Point defects in crystals that contain zirconium: distance to the site's neighbours and density of states near the Fermi level

We report here the distance to the site's neighbours and density of states near the Fermi level of 12 point defects in crystals that contain zirconium, as calculated at the LDA level in SIESTA.

```
crystal     crystal structure                                         defect  mean distance to neighbours (Å)  DOS within 0.4 eV of the Fermi level (states/eV per atom)
ZrTi3Si4                   Pm                                       12.5% Al                            2.634                                                        0.4
ZrTaPb2O6              P4/mmm                                        8.33% N                            1.934                                                        0.3
Zr2N                   rutile                                          25% O                            2.257                                                        0.5
Li2ZrRh4Bi               R-3m                                       6.25% Ag                            2.911                                                        0.4
ZrN                 rock salt                                        12.5% V                            2.208                                                        0.3
ZrTiSe2S2               P-3m1                                          25% P                            2.456                                                        0.3
ZrHfMo4                 F-43m                                       6.25% Cr                            2.576                                                        0.6
ZrSnSe2S2                P2/m  25% Cl, +3% biaxial strain in the (100) plane                            2.762                                                        0.2
ZrAl3                  I4/mmm                                       16.7% Zn                            2.859                                                        0.3
ZrMoS4                  P-6m2                      V-doped, cell of 24 atoms                            2.357                                                        0.3
Zr2AlN               P6_3/mmc                                          25% O                            2.275                                                        0.4
Sr2ZrRuO6                I4/m                                        8.33% F                            2.137                                                        0.4
```

No clear relationship between the distance to the site's neighbours and the density of states near the Fermi level is apparent in this table.